For 16 crystals of three elements, the mean nearest-neighbour distance and formation energy were calculated with PBEsol, using Quantum ESPRESSO. The results are collected in the table that follows. Unlike the other columns, the mean atomic mass was not calculated but derived from each formula.

| crystal | structure | mean atomic mass (u) | mean nearest-neighbour distance (Å) | formation energy (eV/atom) |
|---|---|---|---|---|
| In2AgSn2 | Fmm2 | 115.0 | 2.99 | 0.044 |
| PtIrMo6 | Pm-3 | 120.4 | 2.54 | −0.103 |
| Al6AsP5 | P-4m2 | 32.6 | 2.38 | −0.552 |
| Co4Si3Ge | R3 | 49.1 | 2.31 | −0.577 |
| Nb2AlC | P6_3/mmc | 56.2 | 2.34 | −0.592 |
| LiPN2 | I-42d | 16.5 | 1.75 | −0.954 |
| Mg2TeS | Pmn2_1 | 52.1 | 2.53 | −1.085 |
| Zn2SnO4 | Cmmm | 44.8 | 1.96 | −1.547 |
| ZnSnO3 | R3c | 46.4 | 2.01 | −1.610 |
| Zr4HfN5 | R-3m | 61.3 | 2.26 | −1.973 |
| YSc2N3 | C2/m | 36.8 | 2.26 | −1.979 |
| NbSbO4 | Cmmm | 46.4 | 2.03 | −1.984 |
| LiBO2 | I-42d | 12.4 | 1.60 | −2.480 |
| NaPF6 | Fm-3m | 21.0 | 1.71 | −2.773 |
| TiNbO4 | P2_1/c | 34.1 | 1.99 | −2.881 |
| YCrO3 | Pnma | 37.8 | 2.02 | −2.891 |

The formation energy ranges from −2.891 eV/atom for YCrO3 to 0.044 eV/atom for In2AgSn2. Read row by row, the table suggests that the formation energy mostly follows the mean nearest-neighbour distance upward. The tendency does not hold everywhere. For YSc2N3, the mean nearest-neighbour distance is 2.26 Å, above the 1.75 Å of LiPN2, but the formation energy of YSc2N3, −1.979 eV/atom, is lower than that of LiPN2, −0.954 eV/atom.